## A look at formation energy, mean nearest-neighbour distance and density in crystals that contain yttrium

What follows are the calculated formation energy, mean nearest-neighbour distance and density of 7 crystals that contain yttrium. The method was PBEsol, and the program was GPAW. Unlike the other columns, the mean atomic mass is not a calculated value. It is read off the formula.

| crystal | formation energy (eV/atom) | mean nearest-neighbour distance (Å) | density (g/cm³) | mean atomic mass (u) |
|---|---|---|---|---|
| YTi2S4I (P4/mmm) | -1.39 | 2.45 | 3.7 | 54.97 |
| YScTaNbO8 (P2) | -3.23 | 1.96 | 6.2 | 44.64 |
| YNb (Cm) | 0.31 | 2.87 | 6.4 | 90.91 |
| YNi2P2 (I4/mmm) | -1.13 | 2.39 | 6.5 | 53.65 |
| Y2AgGe2 (P4/mbm) | -0.79 | 2.72 | 6.8 | 86.19 |
| YScIn2N4 (Imma) | -0.86 | 2.31 | 6.9 | 52.44 |
| LuYIr6B4 (P6/mmm) | -0.68 | 2.35 | 15.4 | 121.70 |

Crystals with a higher formation energy tend to have a higher mean atomic mass as well. The tendency does not hold for YScIn2N4 and YTi2S4I. Of the two, YScIn2N4 has the higher formation energy, at -0.86 eV/atom compared with -1.39 eV/atom. But its mean atomic mass of 52.44 u is lower than the 54.97 u of YTi2S4I. The formation energy spans a range from -3.23 eV/atom for YScTaNbO8 to 0.31 eV/atom for YNb.